For 19 crystals of space group Cmcm that contain oxygen, the band gaps shown below come from calculations with r2SCAN, run in VASP. Structural relaxation was done beforehand, with PBE. The column for mean atomic mass is the exception here: it is read off the formula, not computed.

```
crystal,band gap (eV),mean atomic mass (u)
TiVO4,0.00,27
CrBiO4,0.00,54
SrCuO2,0.00,46
VFeO4,0.86,28
TaNbO5,1.71,51
SrTi2PbO6,1.85,49
CaTi2O4,0.00,29
TaInO4,3.47,60
NbCrO4,1.99,35
VPO4,0.66,24
TaCrO4,2.29,49
FePO4,0.62,25
SrRuO3,0.00,47
PbBiClO2,2.53,97
Al2SiO5,6.13,20
CaIrO3,0.00,56
WMoO6,0.44,47
HgIrO3,0.00,88
TaSbO5,1.31,55
```

In this table, mean atomic mass and band gap show no clear relation to each other.